## Table of ionisation energy, electron affinity and minimum direct gap, films with (001) faces

Scope: 10 films with (001) faces. Quantities: ionisation energy, electron affinity and minimum direct gap. All were calculated with PBE in CP2K. The input structures had already been relaxed using PBEsol.

| crystal | crystal structure | film | ionisation energy (eV) | electron affinity (eV) | minimum direct gap (eV) |
|---|---|---|---|---|---|
| LiMgN(001) | Pnma | 7.5 Å | 2.7 | 2.5 | 0.5 |
| HfSe2(001) | P2_1/c | 9.7 Å | 5.2 | 4.2 | 1.1 |
| Ca2VN3(001) | C2/c | 17.2 Å | 4.5 | 3.0 | 1.6 |
| PbI2(001) | rutile | 9.5 Å | 6.0 | 3.9 | 2.2 |
| HfTiO4(001) | P2_1 | 10.1 Å | 4.4 | 1.8 | 2.7 |
| YNbO4(001) | P2_1 | 15.8 Å | 3.5 | 0.9 | 2.8 |
| MgTi2O5(001) | Cmcm | 5.0 Å | 6.0 | 3.2 | 3.1 |
| Zn2Te3O8(001) | C2/c | 5.8 Å | 5.8 | 2.5 | 3.3 |
| GaCl2(001) | Pnna | 14.2 Å | 7.0 | 3.3 | 3.7 |
| ZnWO4(001) | P2/c | 4.9 Å | 7.8 | 3.9 | 4.0 |

- The trend is positive. Crystals whose ionisation energy is higher usually show a larger minimum direct gap.
- An exception: HfSe2(001) has a higher ionisation energy than YNbO4(001) (5.2 eV, 3.5 eV), but a smaller minimum direct gap (1.1 eV, 2.8 eV).
- ZnWO4(001) has the largest minimum direct gap in the table, at 4.0 eV. LiMgN(001) has the smallest, at 0.5 eV.